For 8 crystals that contain strontium, the table gives the density and volume per atom as calculated with N12 using VASP. The column of mean atomic mass is taken from the formula of each crystal.

| crystal | density (g/cm³) | volume per atom (Å³) | mean atomic mass (u) |
|---|---|---|---|
| SrSnO3 (I4/mcm) | 6.4 | 13.1 | 50.87 |
| Sr2LiRuO6 (I4/m) | 5.4 | 11.7 | 37.92 |
| SrPdTe (I4_1md) | 6.7 | 26.4 | 107.21 |
| SrPdGe3 (I4mm) | 6.8 | 20.0 | 82.39 |
| SrRu2O6 (P-31m) | 5.3 | 13.5 | 42.86 |
| Sr2ZnBiP (P2_1/m) | 5.3 | 30.2 | 96.11 |
| BaSrTi2O6 (R3m) | 5.6 | 12.3 | 41.67 |
| SrMnBi2 (I4/mmm) | 8.4 | 27.8 | 140.13 |

The largest volume per atom is found for Sr2ZnBiP and the smallest for Sr2LiRuO6, with 30.2 Å³ and 11.7 Å³. As a rule, the mean atomic mass is higher where the volume per atom is larger, with some exceptions. One exception is SrRu2O6. It has a larger volume per atom than SrSnO3, 13.5 Å³ against 13.1 Å³, but a lower mean atomic mass, 42.86 u against 50.87 u.